Calculated band gap, electron affinity and ionisation energy for films that contain arsenic

The table below lists the band gap, electron affinity and ionisation energy of 12 films that contain arsenic, as calculated with HSE06 in VASP. The crystal structures had been relaxed with PBEsol before these calculations.

```
crystal              crystal structure                     film  band gap (eV)  electron affinity (eV)  ionisation energy (eV)
CaCdAsBr(11-20)                  P-6m2                    4.8 Å           2.74                     2.6                    5.32
Ga3SbAs2(100)                    I-4m2                    4.1 Å           1.68                     3.5                    5.22
AlIn2As3(100)                     Imm2                    8.4 Å           1.85                     3.6                    5.47
Al4GaAs5(100)                      I-4                   18.0 Å           1.23                     4.1                    5.37
AlInAsP(11-20)                    P3m1                    6.1 Å           1.73                     4.2                    5.89
Al3Sb2As(11-20)                   P3m1                    6.4 Å           0.60                     4.9                    5.47
BAs(110)                             –  12 Å, As at the surface           0.88                     4.7                    5.53
BaCdAsF(100)                    P4/nmm                   13.1 Å           1.67                     2.3                    3.94
InAs(110)                  zinc blende                    4.3 Å           2.17                     3.3                    5.47
GaAs(11-20)                   wurtzite                    6.0 Å           1.48                     4.2                    5.73
AlGa2Sb2As(100)                   Imm2                    8.5 Å           1.22                     3.9                    5.08
Mg5Si5Sb2As8(11-20)                  –  10 Å, Sb at the surface           0.82                     4.2                    5.00
```

The electron affinity and the band gap tend to move in opposite directions: where the electron affinity is larger, the band gap is usually smaller. Compare AlIn2As3(100) with BaCdAsF(100). The electron affinity is larger for AlIn2As3(100) (3.6 eV, against 2.3 eV), while the band gap of AlIn2As3(100) is larger (1.85 eV, against 1.67 eV).

Another case that does not follow the tendency concerns AlInAsP(11-20) and AlGa2Sb2As(100). AlInAsP(11-20) has the larger electron affinity of the two (4.2 eV compared with 3.9 eV), whereas its band gap is larger, at 1.73 eV compared with 1.22 eV for AlGa2Sb2As(100). CaCdAsBr(11-20) shows the largest band gap in the table (2.74 eV), while the smallest belongs to Al3Sb2As(11-20) (0.60 eV).